The following table holds calculated values of the density of states near the Fermi level and substitution energy for 7 point defects in crystals that contain tin. The calculations were done with r2SCAN+rVV10 in VASP.

| crystal | crystal structure | defect | DOS within 0.4 eV of the Fermi level (states/eV per atom) | substitution energy (eV) |
|---|---|---|---|---|
| GeSn6C5 | P3m1 | As-doped, cell of 36 atoms | 0.209 | 0.110 |
| NbW2SnS8 | P-6m2 | Se-doped, cell of 36 atoms | 0.217 | 0.480 |
| PtSnSe4 | P-3m1 | Sb-doped, cell of 24 atoms | 0.168 | 0.849 |
| SnO | P4/nmm | Si-doped, cell of 32 atoms | 0.069 | 0.257 |
| GeSn | P3m1 | Pb-doped, cell of 24 atoms | 0.129 | 0.544 |
| Ge2SnSb2Te6 | R3m | Ga-doped, cell of 33 atoms | 0.178 | -0.402 |
| Sn3Te4 | R-3m | As-doped, cell of 28 atoms | 0.458 | 0.744 |

Within this table, the density of states near the Fermi level gives no clear indication of the substitution energy. The density of states near the Fermi level ranges from 0.069 states/eV per atom for Si-doped SnO to 0.458 states/eV per atom for As-doped Sn3Te4.

The defect energies are for neutral defects, with atoms exchanged with the pure elements.